In this section I turn to 9 crystals that contain fluorine. Their minimum direct gaps, as listed below, come from calculations with r2SCANh that I carried out in VASP. The atomic positions and cell shapes are those obtained by an earlier relaxation with PBE. Unlike the other columns, the mean atomic mass requires no calculation of the kind described here, since it is fixed by the formula.

| crystal | mean atomic mass (u) | minimum direct gap (eV) |
|---|---|---|
| Li2ClF (P4/mmm) | 17 | 8.11 |
| AlF3 (R-3c) | 21 | 9.55 |
| KNaTiF6 (F-43m) | 25 | 6.40 |
| Na2ClF (P4/mmm) | 25 | 6.80 |
| RbNaTiF6 (F-43m) | 30 | 6.39 |
| K2ClF (P4/mmm) | 33 | 6.54 |
| NaTiTlF6 (F-43m) | 43 | 4.88 |
| Ba2MgF6 (P-3m1) | 46 | 7.18 |
| Ag2ClF (P4/mmm) | 68 | 3.62 |

The minimum direct gap ranges from 3.62 eV for Ag2ClF to 9.55 eV for AlF3. A higher mean atomic mass goes, in most cases, with a smaller minimum direct gap. I note an exception in Ba2MgF6 and KNaTiF6. Although Ba2MgF6 has a higher mean atomic mass (46 u) than KNaTiF6 (25 u), its minimum direct gap of 7.18 eV is larger than the 6.40 eV found for KNaTiF6.